# Table of volume per atom and band gap for crystals of four elements

Below are volume per atom and band gap for 14 crystals of four elements. Every value comes from LDA calculations done in GPAW 26.7.0.

| crystal | structure | volume per atom (Å³) | band gap (eV) |
|---|---|---|---|
| TiAlCuW | F-43m | 14.037 | 0.0 |
| LiAlGeO4 | I-4 | 11.864 | 4.0 |
| YScBN3 | Imm2 | 11.223 | 0.8 |
| TiTaNbC3 | P3m1 | 10.418 | 0.0 |
| Ta2NbVC4 | Pmm2 | 10.282 | 0.0 |
| RbMg4As2P | P4/mmm | 23.806 | 1.1 |
| ScSbTeSe2 | R3m | 25.249 | 0.3 |
| Ga2In4Sb3As3 | P-4m2 | 28.337 | 0.0 |
| SrGaGeH | P3m1 | 18.045 | 0.3 |
| MoTeSe2C2 | P2/m | 20.167 | 0.0 |
| Mg2SiSnAs4 | I-4 | 24.688 | 1.1 |
| GaCu2BSe4 | I-4 | 18.479 | 1.0 |
| Sr2NbAlO6 | Fm-3m | 11.368 | 3.1 |
| ZrTiMo2Si4 | Pmm2 | 15.071 | 0.0 |

Across these crystals, volume per atom and band gap do not follow each other in any evident way.

Densities here are likely slightly too high, since LDA usually gives volumes slightly smaller than measured.